**Calculated electron affinity, minimum direct gap and mean nearest-neighbour distance for films with (0001) faces**

Calculations with r2SCAN in the unnamed plane-wave code supplied the electron affinity, minimum direct gap and mean nearest-neighbour distance for the 7 films with (0001) faces listed here.

| crystal | crystal structure | film | electron affinity (eV) | minimum direct gap (eV) | mean nearest-neighbour distance (Å) |
|---|---|---|---|---|---|
| SiO2(0001) | P3_221 | 5.4 Å | 4.321 | 4.4 | 1.57 |
| Ge3N4(0001) | P6_3/m | 4.6 Å | 5.571 | 0.8 | 1.78 |
| LiNbO3(0001) | R-3 | 9.5 Å | 2.537 | 4.5 | 1.91 |
| SnO2(0001) | P3_221 | 10.4 Å | 5.328 | 2.4 | 1.94 |
| GaInO3(0001) | R-3 | 4.7 Å | 3.576 | 1.8 | 1.99 |
| Sn3N4(0001) | P6_3/m | 8.7 Å | 5.581 | 0.3 | 2.01 |
| Si3As3N(0001) | P6_3/m | 3.8 Å | 3.587 | 2.5 | 2.06 |

- As a rule, though not without exceptions, the electron affinity falls as the minimum direct gap rises.
- The tendency does not hold everywhere. For SiO2(0001), the minimum direct gap is 4.4 eV, above the 1.8 eV of GaInO3(0001), but the electron affinity of SiO2(0001), 4.321 eV, is larger than that of GaInO3(0001), 3.576 eV.
- The spread in electron affinity is bounded by LiNbO3(0001), at 2.537 eV, and Sn3N4(0001), at 5.581 eV.